## Table of calculated density and volume per atom for crystals of space group P6/mmm

Calculations with PBE in the unnamed plane-wave code were carried out for 15 crystals of space group P6/mmm. The table gives the resulting density and volume per atom.

| crystal | density (g/cm³) | volume per atom (Å³) |
|---|---|---|
| Sc3Re | 6.6 | 20.29 |
| TlPt | 13.3 | 24.91 |
| Sb2P3H | 4.6 | 20.37 |
| Sr2CdP3 | 2.8 | 37.00 |
| ScS4 | 2.7 | 21.30 |
| BAs2 | 5.4 | 16.36 |
| Na3Zn2N | 3.0 | 19.77 |
| W2Mo | 15.6 | 16.46 |
| Sc4Te | 3.1 | 33.25 |
| CaTa2 | 10.4 | 21.48 |
| Sn2As2Se | 5.7 | 26.97 |
| Si4Ge | 3.5 | 17.44 |
| SrB2 | 4.3 | 13.93 |
| Sr3Ti2O3 | 3.1 | 27.29 |
| CoBr | 4.8 | 23.89 |

Sorting the crystals by density does not bring out any consistent trend in the volume per atom. The density is obtained as the mean atomic mass divided by the volume per atom. With the mass in u and the volume in Å³, multiplication by 1.6605 gives the density in g/cm³. Of the crystals in the table, Sr2CdP3 has the largest volume per atom at 37.00 Å³, and SrB2 the smallest at 13.93 Å³.